Effective hole mass and formation energy of crystals of space group I-42d

The table below gives the effective hole mass and formation energy of 11 crystals of space group I-42d. I calculated all values with r2SCAN in the unnamed code.

| crystal | hole mass (mₑ) | formation energy (eV/atom) |
|---|---|---|
| Mg2ZrO4 | 1.7 | -3.104 |
| TaNbGa2O8 | 1.4 | -2.552 |
| Hf2GeN4 | 0.9 | -1.198 |
| NaGaS2 | 0.7 | -1.153 |
| Hf2AlPt2Sb | 0.5 | -1.115 |
| NaAlTe2 | 0.5 | -0.839 |
| AlAuS2 | 0.8 | -0.733 |
| AlAuSe2 | 0.3 | -0.565 |
| GaAuS2 | 0.2 | -0.464 |
| Ga2GeS | 0.3 | -0.388 |
| MgSiSb2 | 0.2 | -0.118 |

A larger effective hole mass usually goes with a lower formation energy in this table. The tendency does not hold for AlAuS2 and Hf2AlPt2Sb. The effective hole mass is 0.8 mₑ for AlAuS2 and 0.5 mₑ for Hf2AlPt2Sb, so it is larger for AlAuS2, whereas the formation energy of AlAuS2 (-0.733 eV/atom) is higher than that of Hf2AlPt2Sb (-1.115 eV/atom). At -0.118 eV/atom, the formation energy of MgSiSb2 is the highest in the set. The lowest formation energy belongs to Mg2ZrO4, with -3.104 eV/atom.